**Crystals of space group P4mm: density and volume per atom**

The table below lists density and volume per atom for 18 crystals of space group P4mm, calculated with PET-OMAD-S in UPET. The mean atomic mass column is derived from the formula and was not calculated. Whether each of these crystals can actually be made is not settled by calculations of this kind. Some of them exist only on paper.

| crystal | density (g/cm³) | volume per atom (Å³) | mean atomic mass (u) |
|---|---|---|---|
| InAg9AuSn | 11.07 | 17.5 | 116.8 |
| TaNb3CN3 | 10.03 | 10.6 | 64.2 |
| AgBiO2 | 9.64 | 15.0 | 87.2 |
| CoBiO3 | 9.41 | 11.1 | 63.2 |
| Cu3Te2 | 7.86 | 18.8 | 89.2 |
| Zr2CN | 7.07 | 12.2 | 52.1 |
| CoSbO3 | 6.96 | 10.9 | 45.7 |
| ScAlIn2N4 | 6.55 | 11.3 | 44.7 |
| BaTiO3 | 6.08 | 12.7 | 46.6 |
| GaInSbP | 5.92 | 23.7 | 84.3 |
| CoAsO3 | 5.81 | 10.4 | 36.4 |
| Na2Ag2TeSe | 5.62 | 23.1 | 78.0 |
| Ga3AsP2 | 5.42 | 17.7 | 57.7 |
| WSO6 | 5.40 | 12.0 | 39.0 |
| BaCd2AsP | 5.35 | 29.0 | 93.6 |
| CsRbAgBiBr6 | 4.67 | 36.1 | 101.5 |
| Mg2ZnCdS4 | 4.16 | 17.7 | 44.3 |
| CsRbBrCl | 4.11 | 33.7 | 83.4 |

Crystals with a larger volume per atom mostly have a higher mean atomic mass as well. An exception: Mg2ZnCdS4 has a volume per atom of 17.7 Å³ against 10.6 Å³ for TaNb3CN3, so the larger value, but a mean atomic mass of 44.3 u against 64.2 u, which is lower. The same deviation appears for CsRbBrCl and InAg9AuSn. With 33.7 Å³ against 17.5 Å³, the volume per atom of CsRbBrCl is larger. Its mean atomic mass, 83.4 u, is nevertheless lower than that of InAg9AuSn, 116.8 u.